Below are the mean nearest-neighbour distance and surface energy of 12 films that contain gallium. All values were calculated with PET-OMAD-S in UPET 0.3.1.

| crystal | crystal structure | film | mean nearest-neighbour distance (Å) | surface energy (J/m²) |
|---|---|---|---|---|
| Al5GaN6(10-10) | P31m | 14.1 Å | 1.865 | 2.35 |
| Ga2PN(11-20) | P3m1 | 7.0 Å | 2.000 | 0.46 |
| Al3Ga2AsP4(11-20) | R3m | 3.9 Å | 2.306 | 0.76 |
| GaCuTeSe(010) | Cc | 4.1 Å | 2.388 | 0.33 |
| Ga4CdBi4S(010) | R3m | 4.4 Å | 2.586 | 0.31 |
| GaAs(110) | zinc blende | 6.0 Å | 2.444 | 0.66 |
| GaSb(100) | I-4m2 | 16.3 Å | 2.804 | 0.38 |
| AlGa2P3(100) | I-4m2 | 7.7 Å | 2.331 | 0.92 |
| ScAl2GaN4(110) | P4mm | 4.3 Å | 2.016 | 1.14 |
| GaN(10-10) | wurtzite | 5.6 Å | 1.846 | 1.58 |
| Al2GaAsP2(010) | Imm2 | 3.9 Å | 2.318 | 0.74 |
| GaP(110) | zinc blende | 15.4 Å | 2.339 | 0.88 |

The surface energy and the mean nearest-neighbour distance tend to move in opposite directions: a higher surface energy usually goes with a smaller mean nearest-neighbour distance. An exception is AlGa2P3(100), whose surface energy of 0.92 J/m² is higher than that of Ga2PN(11-20) (0.46 J/m²), while its mean nearest-neighbour distance, 2.331 Å, is larger than that of Ga2PN(11-20), 2.000 Å. The largest mean nearest-neighbour distance belongs to GaSb(100), at 2.804 Å, while GaN(10-10) has the smallest, at 1.846 Å.